The following values of distance to the site's neighbours, substitution energy and change in volume per atom for 12 point defects in crystals that contain aluminium are calculated, not measured. The calculations used SevenNet-0 as implemented in SevenNet.

```
crystal      crystal structure                                                               defect  mean distance to neighbours (Å)  substitution energy (eV)  change in volume (%)
ScAl5N6                     Cm                                            C-doped, cell of 36 atoms                             1.97                     3.418                   0.7
Al4CuPt                   R-3m                                           Sn-doped, cell of 24 atoms                             2.86                     0.420                   2.2
Sc2Al                 P6_3/mmc                                           Ge-doped, cell of 36 atoms                             3.10                    -1.046                   0.0
ZnAl2O4                 spinel                                           Mg-doped, cell of 28 atoms                             1.96                    -2.544                  -0.1
TiAl3               Cu3Au type                                           Ge-doped, cell of 32 atoms                             2.80                     0.060                   0.0
AlIn5N6                   P3m1                                            S-doped, cell of 36 atoms                             2.53                    -0.279                   2.8
InAlSb2                  I-42d                                           Sn-doped, cell of 32 atoms                             2.74                     0.550                   0.0
Mg2Mn3AlSe8               R-3m                                           Ga-doped, cell of 28 atoms                             2.51                     1.047                  -0.1
VAlC2                     P3m1   Nb-doped, +2% biaxial strain in the (0001) plane, cell of 32 atoms                             2.13                    -0.131                   1.1
ZrCr3Al2C2                P3m1                                           Mn-doped, cell of 32 atoms                             1.88                    -0.259                  -1.0
AlGa2As3                 I-4m2  Si-doped, −1.2% biaxial strain in the (001) plane, cell of 30 atoms                             2.41                     0.649                  -0.4
Al2CuAgO4                P-6m2                                            N-doped, cell of 32 atoms                             1.90                     4.366                   0.4
```

- In this table there is no clear relation between the distance to the site's neighbours and the substitution energy.
- Mn-doped ZrCr3Al2C2 and N-doped Al2CuAgO4 have almost the same distance to the site's neighbours (1.88 Å and 1.90 Å) but clearly different values of substitution energy (-0.259 eV and 4.366 eV).
- In terms of substitution energy, N-doped Al2CuAgO4 comes top with 4.366 eV and Mg-doped ZnAl2O4 bottom with -2.544 eV.

All defects are taken as neutral. Their energies refer to exchange of atoms with the pure elements.